The table lists the net spin moment per atom, density of states near the Fermi level and degree of spin polarisation near the Fermi level of 6 crystals that contain copper, calculated with PW91 in SIESTA. The geometries come from a prior relaxation with PBE. The mean atomic mass was obtained from the formula of each crystal, not calculated.

| crystal | mean atomic mass (u) | net moment per atom (μB) | DOS within 0.2 eV of the Fermi level (states/eV per atom) | degree of spin polarisation (%) |
|---|---|---|---|---|
| Ba2CuSe3 (P-6) | 95.9 | 0.137 | 0.8 | 18.7 |
| Co5Cu3 (P-6m2) | 60.7 | 1.023 | 0.8 | 60.4 |
| AlCoCu (half-Heusler) | 49.8 | 0.281 | 1.1 | 49.8 |
| Co2Cu2Ag (R-3m) | 70.6 | 0.676 | 0.5 | 45.8 |
| Ba2CuS3 (P-6) | 72.4 | 0.161 | 0.7 | 35.6 |
| BaCoCuAs2 (I-4m2) | 81.9 | 0.207 | 0.8 | 28.5 |

The net spin moment per atom is usually larger where the degree of spin polarisation near the Fermi level is higher. AlCoCu runs against this trend: its degree of spin polarisation near the Fermi level is higher than that of Co2Cu2Ag (49.8 % against 45.8 %), yet its net spin moment per atom is smaller (0.281 μB against 0.676 μB). Values of net spin moment per atom range from 0.137 μB for Ba2CuSe3 to 1.023 μB for Co5Cu3. A mean net spin moment per atom of 0.168 μB holds for the 3 crystals that contain barium, compared with 0.660 μB for the remaining ones.